Calculated densities of states near the Fermi level for crystals that contain titanium

For 7 crystals that contain titanium the table gives densities of states near the Fermi level. The numbers were calculated with PBEsol, run in Quantum ESPRESSO. Before these calculations, the structures had been relaxed with PBE+D3(BJ). The mean atomic mass column comes from the formula alone, not from the calculations.

| crystal | DOS within 0.2 eV of the Fermi level (states/eV per atom) | mean atomic mass (u) |
|---|---|---|
| TiS2 (CdI2 type) | 0.195 | 37.3 |
| Ti2SeS3 (P3m1) | 0.248 | 45.1 |
| TiSeS (P3m1) | 0.261 | 53.0 |
| TiSnSe4 (P2/m) | 0.298 | 80.4 |
| TiSe2 (CdI2 type) | 0.320 | 68.6 |
| TiWTeS3 (P3m1) | 0.345 | 75.9 |
| LiTi3S6 (P-3m1) | 0.357 | 34.3 |

The density of states near the Fermi level spans from TiS2, at 0.195 states/eV per atom, to LiTi3S6, at 0.357 states/eV per atom. There is no clear pattern between mean atomic mass and density of states near the Fermi level across these crystals.